# Band gap and ionisation energy of films that contain indium

For 8 films that contain indium, band gap and ionisation energy were calculated with HSE06@PBE, using GPAW. The table gives the results. Geometries were taken from PBEsol relaxations done before these calculations.

\begin{tabular}{lrrrr}
\hline
crystal & crystal structure & film & band gap (eV) & ionisation energy (eV) \\
\hline
Al2GaInN4(010) & Cm & 6.4 Å & 2.8 & 6.456 \\
Al3In2P5(100) & Imm2 & 4.0 Å & 2.8 & 6.260 \\
Al2InAsP2(11-20) & P3m1 & 4.0 Å & 2.7 & 6.135 \\
Al5Ga3In2N10(11-20) & – & 8 Å, In at the surface & 2.5 & 6.016 \\
AlInAsP(010) & Cc & 4.1 Å & 2.6 & 5.953 \\
Al2In3SbP4(010) & Cm & 6.2 Å & 1.1 & 5.660 \\
GaIn3As2P2(010) & Cm & 6.2 Å & 1.0 & 5.444 \\
AlGaInAs3(110) & C222\_1 & 16.5 Å & 0.8 & 4.959 \\
\hline
\end{tabular}

6.456 eV for Al2GaInN4(010) is the highest ionisation energy listed. The lowest is 4.959 eV, for AlGaInAs3(110). Crystals with a higher ionisation energy mostly have a larger band gap as well.

The tendency does not always hold. For Al5Ga3In2N10(11-20), the ionisation energy is higher than for AlInAsP(010) (6.016 eV against 5.953 eV), and still its band gap is smaller (2.5 eV against 2.6 eV). Of the crystals listed, 4 contain arsenic. For them the ionisation energy averages 5.623 eV. The remaining crystals average 6.098 eV.